**Computed mean nearest-neighbour distance and maximum atomic spin moment across crystals of space group P6_3/mmc that contain silver**

The following values of mean nearest-neighbour distance and maximum atomic spin moment were calculated for 6 crystals of space group P6_3/mmc that contain silver with PBEsol, using VASP 6.6.1.

| crystal | mean nearest-neighbour distance (Å) | max. spin moment of an atom (μB) |
|---|---|---|
| EuAgBi | 3.009 | 6.60 |
| EuAgAs | 2.793 | 6.58 |
| NiAgO2 | 1.969 | 0.58 |
| SmAgO2 | 2.092 | 5.02 |
| TiAg3 | 2.840 | 0.63 |
| EuAgSb | 2.933 | 6.59 |

The maximum atomic spin moment and the mean nearest-neighbour distance generally rise together across the table. EuAgAs and TiAg3 run against this tendency: EuAgAs has the larger maximum atomic spin moment (6.58 μB against 0.63 μB), yet its mean nearest-neighbour distance is smaller (2.793 Å against 2.840 Å). For the 3 crystals that contain europium, the mean maximum atomic spin moment is 6.59 μB. For the remaining crystals it is 2.08 μB. The largest maximum atomic spin moment in the table belongs to EuAgBi, at 6.60 μB. The smallest maximum atomic spin moment belongs to NiAgO2, at 0.58 μB. In the series EuAgAs 6.58 μB, EuAgSb 6.59 μB, EuAgBi 6.60 μB, one element is replaced by the next one down its group, and the maximum atomic spin moment rises at each step.